**Crystals of space group Imm2: shear modulus and longitudinal speed of sound**

Calculated values (PET-OMat-S, UPET 0.3.1) of the shear modulus and longitudinal speed of sound are tabulated for 11 crystals of space group Imm2.

| crystal | shear modulus (GPa) | longitudinal speed of sound (km/s) |
|---|---|---|
| Cd5Te4Se | 13.8 | 3.1 |
| Cd2HgSe2S | 14.8 | 3.3 |
| Cd3SeS2 | 16.6 | 3.9 |
| Al2Se2S | 17.0 | 3.8 |
| Mg6SiGeSn | 32.6 | 5.4 |
| Ga5P4N | 54.9 | 6.0 |
| ScGaInN3 | 54.9 | 6.3 |
| CoCuRu | 83.7 | 5.3 |
| Ga2InN3 | 84.9 | 6.4 |
| CoNiRu | 119.7 | 5.9 |
| SiC3 | 217.8 | 12.9 |

Shear modulus: maximum for SiC3 (217.8 GPa), minimum for Cd5Te4Se (13.8 GPa). A tendency is seen for the shear modulus to be higher in crystals whose longitudinal speed of sound is higher. An exception is ScGaInN3: its longitudinal speed of sound is higher than that of CoNiRu (6.3 km/s against 5.9 km/s), yet its shear modulus is lower (54.9 GPa against 119.7 GPa).